For 8 crystals that contain gold, I calculated the formation energy and maximum zone-centre phonon frequency without LO shift with PBEsol in CP2K, and the results are in the table below.

```
crystal                formation energy (eV/atom)  max. phonon at Γ, no LO shift (cm⁻¹)
AlAuTe2 (I-42d)                             −0.19                                301.77
CdAgAuSiS4 (I-4)                            −0.40                                483.73
Au2IBr (R3m)                                 0.08                                153.31
InAuSn (half-Heusler)                       −0.20                                119.40
AuPdSn8 (C222)                              −0.15                                150.58
InAuS2 (I-42d)                              −0.31                                305.23
AlAuTe2 (P-3m1)                             −0.18                                222.56
AlAuS2 (P-3m1)                              −0.43                                383.09
```

Where the formation energy is higher, the maximum zone-centre phonon frequency without LO shift tends to be lower. Compare Au2IBr with InAuSn. The formation energy of Au2IBr is higher (0.08 eV/atom against −0.20 eV/atom), and still its maximum zone-centre phonon frequency without LO shift of 153.31 cm⁻¹ is higher than that of InAuSn, which is 119.40 cm⁻¹. The highest formation energy belongs to Au2IBr (0.08 eV/atom), while AlAuS2 has the lowest (−0.43 eV/atom). The 3 crystals that contain sulfur have a mean formation energy of −0.38 eV/atom, and the others one of −0.13 eV/atom.